Band gap, mean nearest-neighbour distance and energy above the bulk for a set of sheets that contain sulfur

For 9 sheets that contain sulfur, the table gives band gap, mean nearest-neighbour distance and energy above the bulk. The values come from PBE+D3(BJ) calculations that I run in the unnamed code.

```
crystal             form  band gap (eV)  mean nearest-neighbour distance (Å)  energy above the bulk (J/m²)
In4TeSeS2   single layer           1.37                                2.597                           0.3
GeSnSe2S2       2 layers           0.22                                2.525                           0.4
SiSeS           3 layers           0.18                                2.372                           0.4
Hf4PtSe2S8  single layer           0.86                                2.516                           0.4
HfTeS           3 layers           0.00                                2.652                           0.5
HfTiSe2S2   single layer           0.00                                2.504                           0.5
W2MoS6          3 layers           1.07                                2.404                           0.6
InS             3 layers           1.79                                2.559                           0.6
NbW2Se3S3   single layer           0.00                                2.455                           0.6
```

Sorting by band gap does not bring the mean nearest-neighbour distance into any clear order in this set.